# Single layers and their minimum direct gap, electron affinity and ionisation energy

Here we collect 15 single layers. For each one the table gives the minimum direct gap, electron affinity and ionisation energy, calculated with LAK using VASP 6.6.1. All structures used here were first relaxed with PBE.

```
crystal    minimum direct gap (eV)  electron affinity (eV)  ionisation energy (eV)
BiSb3Te6                      1.03                   4.136                    5.12
InS                           2.46                   4.349                    6.73
Sb2Te3                        0.96                   3.978                    4.90
BiSbTeSe2                     1.51                   4.603                    5.76
BiSb3Se6                      1.29                   4.688                    5.71
InTe                          1.96                   3.714                    5.62
TiSnF8                        4.47                   6.811                   11.28
ZnS                           3.31                   2.997                    6.30
BiSbTe3                       1.21                   4.136                    5.22
Sb2Se3                        1.27                   4.145                    5.29
Sn2Se3S                       1.35                   5.232                    6.53
InBiTeSe2                     0.61                   5.948                    6.17
SbI3                          2.61                   3.844                    6.35
Zn2BrN                        1.01                   3.389                    4.40
InAgI2                        2.59                   3.185                    5.69
```

TiSnF8 comes out on top in minimum direct gap, at 4.47 eV, while InBiTeSe2 sits at the bottom with 0.61 eV. On the whole, a higher ionisation energy goes with a larger minimum direct gap in this table. Expect some exceptions.

The tendency does not hold for InBiTeSe2 and Sb2Se3. The ionisation energy of InBiTeSe2 is 6.17 eV and that of Sb2Se3 is 5.29 eV, but the minimum direct gap of InBiTeSe2 (0.61 eV) is smaller than that of Sb2Se3 (1.27 eV). We see the same kind of exception with Sn2Se3S and InAgI2. With 6.53 eV, Sn2Se3S has a higher ionisation energy than InAgI2 at 5.69 eV, but Sn2Se3S has a minimum direct gap of 1.35 eV, which is smaller than the 2.59 eV found for InAgI2. Averaged over the 5 crystals that contain bismuth, the minimum direct gap is 1.13 eV, compared with 2.20 eV for the rest.